Using GLLB-SC in GPAW 26.7.0, we calculated the band gaps of 12 crystals that contain lead, and the results are collected in the table below. The structures used here come from an earlier relaxation with PBE, a different method from the one used for the values. The mean atomic mass needs no calculation of this kind, as it follows from the formula alone.

| crystal | structure | band gap (eV) | mean atomic mass (u) |
|---|---|---|---|
| Pb3TeSe2 | C2/c | 1.2 | 151.19 |
| PbBr2 | rutile | 4.4 | 122.34 |
| PtPbBr6 | R-3m | 1.9 | 110.21 |
| PbBrCl | Cmmm | 4.6 | 107.52 |
| MgSnPb4Se2S4 | Pm | 0.6 | 104.83 |
| HfPbSO2 | P4/mmm | 2.7 | 89.95 |
| SnPbO3 | P4mm | 2.7 | 74.78 |
| ZrTiPb2O6 | Amm2 | 4.0 | 64.95 |
| SrTi2PbO6 | P4mm | 3.7 | 48.65 |
| CaTi2PbO6 | P4/mmm | 3.8 | 43.90 |
| CaTi2PbO6 | P4mm | 3.6 | 43.90 |
| Si3GeSnPbN8 | Pm | 2.3 | 42.49 |

In this table, the band gap does not rise or fall in any consistent way with the mean atomic mass.